For 7 films with (110) faces, we calculated the minimum direct gap, electron affinity and ionisation energy with PBE+D3, using SIESTA 5.4.2. The results are collected in the table below. The calculations start from structures that had been relaxed with PBEsol.

```
crystal         crystal structure    film  minimum direct gap (eV)  electron affinity (eV)  ionisation energy (eV)
CsSrCl3(110)                 Cmcm  16.5 Å                     5.03                   1.415                    6.45
Ag3IBr2(110)               I4/mmm  11.6 Å                     1.71                   3.892                    5.22
AlAs(110)             zinc blende   6.0 Å                     0.51                   4.984                    5.23
NaAgO(110)                 I4/mmm  13.2 Å                     1.53                   2.306                    3.81
MgZnO2(110)                P4/mmm   6.4 Å                     2.79                   2.980                    4.44
AlSb(110)             zinc blende  13.1 Å                     1.25                   4.023                    4.66
Cs2InAgF6(110)              Fm-3m   6.4 Å                     2.72                   3.361                    6.07
```

Of all entries, AlAs(110) shows the largest electron affinity and CsSrCl3(110) the smallest, at 4.984 eV and 1.415 eV respectively. The minimum direct gap and the electron affinity broadly move in opposite directions: a larger minimum direct gap usually goes with a smaller electron affinity. Compared with NaAgO(110), Cs2InAgF6(110) has a larger minimum direct gap (2.72 eV versus 1.53 eV) but an electron affinity that is larger (3.361 eV versus 2.306 eV), contrary to the general tendency.